# Table of work function and density of states near the Fermi level for films with (001) faces

The work function and density of states near the Fermi level shown here for 7 films with (001) faces come from AM05 calculations run in SIESTA. All geometries were relaxed with PBE first, and the values here were calculated on those.

```
crystal        crystal structure                     film  work function (eV)  DOS within 0.2 eV of the Fermi level (states/eV per atom)
FeSb2(001)                     –   8 Å, Fe at the surface               4.154                                                        1.0
ZrTa2C3(001)                Immm                    4.8 Å               4.068                                                        0.6
ZrSi2(001)                  Cmcm                    3.7 Å               3.975                                                        0.5
WMo(001)                  P2_1/m                    5.2 Å               3.704                                                        1.1
Ti4Si3Sn(001)                  –  10 Å, Sn at the surface               3.678                                                        0.6
Fe4Co(001)                I4/mmm                    7.1 Å               3.387                                                        1.2
SrPtSi(001)                P2_13                    9.8 Å               2.845                                                        0.5
```

At 4.154 eV, the work function of FeSb2(001) is the largest work function here. The smallest work function is that of SrPtSi(001), at 2.845 eV. Knowing the density of states near the Fermi level of a crystal here doesn't tell you much about its work function.